## A comparison of zirconium-doped crystals that contain phosphorus by distance to the site's neighbours and change in volume per atom

For this report I calculated the distance to the site's neighbours and change in volume per atom of 9 zirconium-doped crystals that contain phosphorus with r2SCAN, using the unnamed plane-wave code, and the results are collected in the table.

```
crystal	crystal structure	defect	mean distance to neighbours (Å)	change in volume (%)
GaP	zinc blende	Zr-doped, cell of 32 atoms	2.5231	2.01
MoP2	Cmc2_1	Zr-doped, cell of 36 atoms	2.5976	1.91
MoP	WC type	Zr-doped, cell of 36 atoms	2.5360	1.44
NbP	I4_1md	Zr-doped, cell of 36 atoms	2.5981	0.95
TaNbP2	Cm	Zr-doped, cell of 36 atoms	2.5908	0.90
Ta2AsP	Imm2	Zr-doped, cell of 36 atoms	2.6243	0.89
TaP	I4_1md	Zr-doped, cell of 36 atoms	2.5826	0.85
Nb6AsP5	C2	Zr-doped, cell of 60 atoms	2.6048	0.54
Lu4Sb3P	Pm-3m	Zr-doped, cell of 32 atoms	2.9304	-1.12
```

Crystals with a larger change in volume per atom mostly have a smaller distance to the site's neighbours, though this is a tendency and not a strict rule. For Zr-doped NbP and Zr-doped TaP, the relation is reversed. The change in volume per atom of Zr-doped NbP is larger (0.95 % against 0.85 %), but its distance to the site's neighbours is larger (2.5981 Å against 2.5826 Å).